Listed are 11 crystals of space group P3m1 that contain carbon with their lattice parameter c and density, as calculated by r2SCAN-L in VASP.

\begin{tabular}{lrr}
\hline
crystal & c (Å) & density (g/cm³) \\
\hline
HfV2SiC4 & 10.14 & 6.096 \\
HfTi2SiC4 & 10.62 & 5.574 \\
VMoSi2C4 & 10.73 & 4.662 \\
VWSi2C4 & 10.75 & 6.287 \\
HfMoSi2C4 & 11.02 & 6.386 \\
Zr2HfSiC4 & 11.06 & 6.131 \\
TaWSi2C4 & 11.09 & 8.173 \\
WMoSi2C4 & 11.09 & 6.904 \\
NbWSi2C4 & 11.10 & 6.650 \\
HfTa2SiC4 & 11.14 & 9.407 \\
ZrTa2SiC4 & 11.23 & 8.001 \\
\hline
\end{tabular}

The lattice parameter c is largest for ZrTa2SiC4, with 11.23 Å, and smallest for HfV2SiC4, with 10.14 Å. Crystals with a larger lattice parameter c tend to have a higher density as well, though not without exceptions. The tendency does not hold for VMoSi2C4 compared with HfV2SiC4. With lattice parameter c values of 10.73 Å and 10.14 Å, their densities are 4.662 g/cm³ and 6.096 g/cm³, so the density of VMoSi2C4 is lower. Nearly equal values of the lattice parameter c are found for NbWSi2C4 and HfTa2SiC4 (11.10 Å, 11.14 Å), but the density is clearly different (6.650 g/cm³ against 9.407 g/cm³).